### Calculated lattice parameter a, bulk modulus, formation energy and Debye temperature of crystals of space group P3m1 that contain carbon

For 14 crystals of space group P3m1 that contain carbon, the table gives the lattice parameter a, bulk modulus, formation energy and Debye temperature obtained from PET-OMAD-S calculations in UPET 0.3.1.

```
crystal       a (Å)  bulk modulus (GPa)  formation energy (eV/atom)  elastic Debye temperature (K)
TaGeSnC      3.2970                 107                        0.64                            222
In2CS        3.7963                  69                        0.26                            294
Si4Ge3Pb2C3  3.6877                  90                        0.61                            360
HfTa2SiC4    3.3655                 191                       −0.03                            360
NbWC         3.0672                 250                       −0.33                            399
Nb2MoCN2     3.0858                 277                       −0.73                            419
TaNbWC3      3.1257                 311                       −0.38                            491
TaVWC3       3.0584                 317                       −0.33                            541
Hf2NbC2N     3.1977                 253                       −1.19                            550
Ta2WMo2C5    2.9360                 310                       −0.26                            581
Nb2VCN2      3.0264                 290                       −0.97                            586
TiNbAlC      3.0584                 146                       −0.68                            608
Nb3VSiC3     3.0950                 227                       −0.61                            620
HfTi2CN2     3.0805                 250                       −1.63                            674
```

Where the lattice parameter a is larger, the Debye temperature is usually lower. With a lattice parameter a of 3.0950 Å, Nb3VSiC3 exceeds TaVWC3 (3.0584 Å) in this respect, yet the Debye temperature of Nb3VSiC3, 620 K, is higher than that of TaVWC3, 541 K. Likewise, Hf2NbC2N has a larger lattice parameter a than NbWC (3.1977 Å and 3.0672 Å, respectively), but the Debye temperature of Hf2NbC2N is higher, at 550 K against 399 K. The lattice parameter a ranges from 2.9360 Å for Ta2WMo2C5 to 3.7963 Å for In2CS. Although the lattice parameter a of Nb2MoCN2 (3.0858 Å) is close to that of TiNbAlC (3.0584 Å), the Debye temperatures are clearly apart, 419 K and 608 K. On average, the lattice parameter a is 3.3827 Å for the 3 crystals that contain silicon and 3.1572 Å for the rest.